On the maximum zone-centre phonon frequency without LO shift, minimum optical phonon frequency, volume per atom and minimum direct gap of crystals of two elements

Calculations with the unnamed plane-wave code at the HSE06 level furnish the maximum zone-centre phonon frequency without LO shift, minimum optical phonon frequency, volume per atom and minimum direct gap of the 10 crystals of two elements collected in the following table.

```json
[
  {"crystal": "BeO (P4_2/mnm)", "max. phonon at Γ, no LO shift (cm⁻¹)": 1000, "min. optical phonon at Γ (cm⁻¹)": 193.1, "volume per atom (Å³)": 7.074, "minimum direct gap (eV)": 9.232},
  {"crystal": "HfO2 (Pca2_1)", "max. phonon at Γ, no LO shift (cm⁻¹)": 745, "min. optical phonon at Γ (cm⁻¹)": 122.8, "volume per atom (Å³)": 11.136, "minimum direct gap (eV)": 6.351},
  {"crystal": "ZrO2 (P4_2/mnm)", "max. phonon at Γ, no LO shift (cm⁻¹)": 787, "min. optical phonon at Γ (cm⁻¹)": 128.8, "volume per atom (Å³)": 12.751, "minimum direct gap (eV)": 5.277},
  {"crystal": "BP (wurtzite)", "max. phonon at Γ, no LO shift (cm⁻¹)": 839, "min. optical phonon at Γ (cm⁻¹)": 222.9, "volume per atom (Å³)": 11.574, "minimum direct gap (eV)": 3.621},
  {"crystal": "Ga2S3 (Cc)", "max. phonon at Γ, no LO shift (cm⁻¹)": 409, "min. optical phonon at Γ (cm⁻¹)": 73.4, "volume per atom (Å³)": 22.300, "minimum direct gap (eV)": 2.923},
  {"crystal": "CdP2 (Pna2_1)", "max. phonon at Γ, no LO shift (cm⁻¹)": 477, "min. optical phonon at Γ (cm⁻¹)": 59.7, "volume per atom (Å³)": 23.460, "minimum direct gap (eV)": 2.430},
  {"crystal": "Cu2O (Pn-3m)", "max. phonon at Γ, no LO shift (cm⁻¹)": 627, "min. optical phonon at Γ (cm⁻¹)": 91.4, "volume per atom (Å³)": 13.081, "minimum direct gap (eV)": 1.960},
  {"crystal": "HfSe2 (Pca2_1)", "max. phonon at Γ, no LO shift (cm⁻¹)": 235, "min. optical phonon at Γ (cm⁻¹)": 61.8, "volume per atom (Å³)": 22.857, "minimum direct gap (eV)": 1.896},
  {"crystal": "Sc2Se3 (C2/m)", "max. phonon at Γ, no LO shift (cm⁻¹)": 307, "min. optical phonon at Γ (cm⁻¹)": 62.9, "volume per atom (Å³)": 24.302, "minimum direct gap (eV)": 1.774},
  {"crystal": "Sc2Se3 (Pnma)", "max. phonon at Γ, no LO shift (cm⁻¹)": 283, "min. optical phonon at Γ (cm⁻¹)": 59.9, "volume per atom (Å³)": 21.081, "minimum direct gap (eV)": 0.920}
]
```

At 24.302 Å³, the volume per atom of Sc2Se3 (C2/m) is the largest in the table, whereas that of BeO, at 7.074 Å³, is the smallest. The minimum optical phonon frequency and the volume per atom broadly move in opposite directions: where the one is higher, the other is usually smaller. Compare Sc2Se3 (C2/m) with Sc2Se3 (Pnma). With 62.9 cm⁻¹ against 59.9 cm⁻¹, Sc2Se3 (C2/m) has a higher minimum optical phonon frequency, yet its volume per atom of 24.302 Å³ is larger than the 21.081 Å³ of Sc2Se3 (Pnma). Those crystals that contain oxygen, 4 in number, average 11.011 Å³ in volume per atom, whereas the rest average 20.929 Å³.